The following table gives calculated values for the band gaps of 7 crystals that contain tellurium. The calculations were carried out in VASP with HSE03. All structures had been relaxed beforehand, using PBE+D3(BJ). The mean atomic mass is included for comparison. It is fixed by the formula and is not a computed result.

| crystal | band gap (eV) | mean atomic mass (u) |
|---|---|---|
| WTeS (P-3m1) | 0.50 | 114.50 |
| Bi4Sb4Te3Se3S6 (Pm) | 0.47 | 106.75 |
| Bi3SbTe6 (Cm) | 0.35 | 151.43 |
| BiSbTe3 (P2_1/m) | 0.37 | 142.71 |
| Bi4Sb4TeSe5S6 (Pm) | 0.72 | 101.89 |
| Ga2TeSe (R3m) | 0.81 | 86.50 |
| GaInTe2 (P-6m2) | 0.56 | 109.94 |

Among these crystals, the band gap is largest for Ga2TeSe and smallest for Bi3SbTe6, with values of 0.81 eV and 0.35 eV respectively. The table suggests an inverse connection between band gap and mean atomic mass. Crystals with a larger band gap usually show a lower mean atomic mass. Not every crystal fits this picture. For WTeS the band gap is 0.50 eV, which is larger than the 0.47 eV of Bi4Sb4Te3Se3S6, but for Bi4Sb4Te3Se3S6 the mean atomic mass is 106.75 u, and that of WTeS, 114.50 u, is higher. It is useful to divide the table into two groups. For the 3 crystals that contain selenium, the mean band gap is 0.67 eV. For the other crystals it is 0.45 eV.